### Table of maximum atomic spin moment and maximum gap near the Fermi level for a set of point defects in crystals that contain germanium

We ran SCAN calculations in VASP for 15 point defects in crystals that contain germanium. The table gives the resulting maximum atomic spin moment and maximum gap near the Fermi level for each of them. Structural relaxation was done in a separate step with r2SCAN, ahead of these calculations.

```
crystal     crystal structure                                      defect  max. spin moment of an atom (μB)  max. gap near the Fermi level (eV)
ZrGeO4                 I4_1/a                  Sc-doped, cell of 24 atoms                               0.1                                4.44
Si2GeO6                    C2                  Bi-doped, cell of 36 atoms                               0.3                                3.67
Zr3GeO8                 I-42m  Zr vacancy (4-fold site), cell of 23 atoms                               0.7                                3.02
SiGe3O8                    C2                                    16.7% Bi                               0.3                                2.95
Zr2SiGeO8                 I-4  Zr vacancy (site 2 of 2), cell of 23 atoms                               0.7                                2.73
LaYGeO5                    Pc            H interstitial, cell of 33 atoms                               0.2                                2.57
SiGeN2O                  P2_1                                      25% As                               0.4                                1.94
Si5GeN8                    Cc   N vacancy (site 4 of 8), cell of 27 atoms                               0.2                                1.83
CdGeO3                    R-3                                      25% Sb                               0.2                                1.79
SiGe5N8                    Pm                                      20% In                               0.3                                1.51
Si3Ge3N8                  P-6                   C-doped, cell of 28 atoms                               0.4                                1.35
GeN2                     Pa-3                   O-doped, cell of 24 atoms                               0.6                                1.25
Si2Ge3SnN8                 Pm                                     6.25% C                               0.4                                1.23
GeSn3O8                  Pmmm  Sn vacancy (site 1 of 3), cell of 23 atoms                               0.6                                0.90
Si6GeC5                  P31m                                    5.56% Bi                               0.2                                0.59
```

We see no clear connection between the maximum atomic spin moment and the maximum gap near the Fermi level across these crystals. At the top of the range, the maximum gap near the Fermi level of Sc-doped ZrGeO4 is largest, at 4.44 eV. At the bottom sits Si6GeC5 with 5.56% Bi, with 0.59 eV.